Summary of density of states near the Fermi level and maximum atomic spin moment for films that contain nickel

For 11 films that contain nickel, the density of states near the Fermi level and maximum atomic spin moment were calculated with vdW-DF, using SIESTA, and are summarised in the table. The geometries were taken from an earlier relaxation with PBEsol.

```
crystal        crystal structure                     film  DOS within 0.2 eV of the Fermi level (states/eV per atom)  max. spin moment of an atom (μB)
Al2FeNi3(110)                  –  12 Å, Fe at the surface                                                       0.65                             3.056
Ni2Pd(001)                  C2/c                    6.3 Å                                                       1.78                             0.793
CoNiRu(010)               P2_1/m                    6.4 Å                                                       1.54                             1.615
CoNi6(100)                  C2/m                    9.9 Å                                                       1.41                             1.663
MnNi3(311)            Cu3Au type                    5.3 Å                                                       1.25                             3.961
FeNi(110)                 P4/mmm                   10.5 Å                                                       0.88                             2.917
AlFeNi2(110)                   –   8 Å, Fe at the surface                                                       0.89                             2.977
CoNi2(0001)            CdI2 type                    6.0 Å                                                       1.38                             1.744
Fe3Ni(111)            Cu3Au type                    8.0 Å                                                       1.14                             2.713
CoNiB(110)                  Fmmm                    7.1 Å                                                       0.98                             1.177
Fe3Co2Ni(110)             P4/mmm                    8.0 Å                                                       0.70                             2.898
```

A higher density of states near the Fermi level mostly goes with a smaller maximum atomic spin moment. An exception is seen for MnNi3(311) and Fe3Co2Ni(110): MnNi3(311) has the higher density of states near the Fermi level of the two (1.25 states/eV per atom against 0.70 states/eV per atom), yet its maximum atomic spin moment is larger (3.961 μB against 2.898 μB).

Averaged over the 5 crystals that contain iron, the maximum atomic spin moment is 2.912 μB. For the remaining crystals the average is 1.825 μB. Values of the maximum atomic spin moment range from 0.793 μB for Ni2Pd(001) to 3.961 μB for MnNi3(311).